Using GPAW at the HSE06@PBE level, we calculated the band gaps of 18 crystals of three elements. The values are listed below. Each crystal structure was first relaxed with rev-vdW-DF2, and the calculations were then performed on the relaxed structures. Note the mean atomic mass column: it comes straight from the formula rather than from the calculations.

```json
[
  {"crystal": "BePbF4", "structure": "Pnma", "band gap (eV)": 6.6, "mean atomic mass (u)": 49},
  {"crystal": "TlGeF3", "structure": "P2_1/m", "band gap (eV)": 4.2, "mean atomic mass (u)": 67},
  {"crystal": "W3TeS5", "structure": "Cm", "band gap (eV)": 1.3, "mean atomic mass (u)": 93},
  {"crystal": "MgGeO2", "structure": "Cm", "band gap (eV)": 2.1, "mean atomic mass (u)": 32},
  {"crystal": "InB2N3", "structure": "Amm2", "band gap (eV)": 1.5, "mean atomic mass (u)": 30},
  {"crystal": "AlB3N4", "structure": "Pmm2", "band gap (eV)": 4.1, "mean atomic mass (u)": 14},
  {"crystal": "In2SeS", "structure": "P-6m2", "band gap (eV)": 1.1, "mean atomic mass (u)": 85},
  {"crystal": "As2TeO2", "structure": "R3m", "band gap (eV)": 0.7, "mean atomic mass (u)": 62},
  {"crystal": "WTeS", "structure": "R3m", "band gap (eV)": 1.0, "mean atomic mass (u)": 114},
  {"crystal": "Ge2SeS", "structure": "Amm2", "band gap (eV)": 0.9, "mean atomic mass (u)": 64},
  {"crystal": "MgPb3O4", "structure": "I4mm", "band gap (eV)": 3.0, "mean atomic mass (u)": 89},
  {"crystal": "Ge4Se3S", "structure": "Cc", "band gap (eV)": 1.2, "mean atomic mass (u)": 70},
  {"crystal": "MgPbI4", "structure": "R-3m", "band gap (eV)": 2.2, "mean atomic mass (u)": 123},
  {"crystal": "In3B5N8", "structure": "Pmm2", "band gap (eV)": 1.5, "mean atomic mass (u)": 32},
  {"crystal": "Ge2Sb2S5", "structure": "P-3m1", "band gap (eV)": 0.7, "mean atomic mass (u)": 61},
  {"crystal": "InB2N3", "structure": "R-3c", "band gap (eV)": 3.2, "mean atomic mass (u)": 30},
  {"crystal": "CdPbSe2", "structure": "R3m", "band gap (eV)": 1.6, "mean atomic mass (u)": 119},
  {"crystal": "PbBrF", "structure": "P4/nmm", "band gap (eV)": 3.5, "mean atomic mass (u)": 102}
]
```

No clear trend links the mean atomic mass to the band gap in these results. For the 3 crystals that contain fluorine, the mean band gap comes to 4.8 eV. For all other crystals it is 1.7 eV.